Results for films that contain scandium (mean nearest-neighbour distance and surface energy)

The table lists 12 films that contain scandium with their mean nearest-neighbour distance and surface energy. Every value comes from my PET-OMat-S calculations in UPET 0.3.1.

\begin{tabular}{lrrrr}
\hline
crystal & crystal structure & film & mean nearest-neighbour distance (Å) & surface energy (J/m²) \\
\hline
ScBC(11-20) & P6\_3/mmc & 8.7 Å & 1.90 & 1.9 \\
Sc2Al3InN6(10-10) & P31m & 4.9 Å & 1.91 & 1.5 \\
Y2Sc3N5(110) & I4/mmm & 9.4 Å & 2.24 & 0.9 \\
YScN2(110) & P4/mmm & 7.1 Å & 2.27 & 1.0 \\
MgSc2N(11-20) & P6\_3/mmc & 8.0 Å & 2.35 & 1.1 \\
ScCoTe(110) & half-Heusler & 4.3 Å & 2.35 & 1.0 \\
ScNbSi2(100) & Pmn2\_1 & 3.7 Å & 2.53 & 1.7 \\
ScCu3(100) & I4/mmm & 3.9 Å & 2.54 & 1.3 \\
ScOs2(10-10) & P6\_3/mmc & 13.4 Å & 2.65 & 2.3 \\
Sc5NiAg4(110) & P4/mmm & 9.3 Å & 2.78 & 1.0 \\
Sc2GeTe4(100) & I-4m2 & 11.6 Å & 2.81 & 0.2 \\
Sc3Cd(0001) & P6\_3/mmc & 10.4 Å & 3.10 & 1.1 \\
\hline
\end{tabular}

In this table, mean nearest-neighbour distance does not follow surface energy in any consistent direction. The surface energy ranges from 0.2 J/m² for Sc2GeTe4(100) up to 2.3 J/m² for ScOs2(10-10).